**A comparison of basal-plane Drude plasma energies across crystals of space group P4/mmm**

Calculations with PBEsol, performed in VASP 6.6.1, provide the basal-plane Drude plasma energies of the 16 crystals of space group P4/mmm gathered in the following table. The mean atomic mass is not a result of the calculations but follows directly from the chemical formula.

| crystal | basal-plane Drude plasma energy (eV) | mean atomic mass (u) |
|---|---|---|
| PtRh | 8.948 | 149 |
| Ta3Nb | 8.743 | 159 |
| InBi | 8.442 | 162 |
| CuW | 8.154 | 124 |
| AgIr | 8.105 | 150 |
| NbMo5 | 7.936 | 95 |
| Al3Cu2Pt | 7.158 | 67 |
| Al2PtRh | 7.116 | 88 |
| TiMo5 | 6.938 | 88 |
| FeCu | 6.786 | 60 |
| CoPd | 6.755 | 83 |
| Al3NiRu2 | 5.826 | 57 |
| NiRuSi4 | 5.432 | 45 |
| Ti2NiMo | 4.777 | 63 |
| MnCo3 | 4.607 | 58 |
| AlCuRh2 | 4.588 | 74 |

Crystals with a higher mean atomic mass tend to have a higher basal-plane Drude plasma energy as well. Not every pair follows this pattern. Although AlCuRh2 has a higher mean atomic mass than Al3NiRu2, 74 u versus 57 u, its basal-plane Drude plasma energy of 4.588 eV is lower than that of Al3NiRu2, which is 5.826 eV. Another exception is found in InBi and PtRh. Here InBi has the higher mean atomic mass, 162 u against 149 u for PtRh, while its basal-plane Drude plasma energy of 8.442 eV is lower than that of PtRh, which is 8.948 eV. In terms of basal-plane Drude plasma energy, the table spans from AlCuRh2, at 4.588 eV, up to PtRh, at 8.948 eV. For the 3 entries that contain nickel, the mean basal-plane Drude plasma energy comes to 5.345 eV. The other entries average 7.252 eV.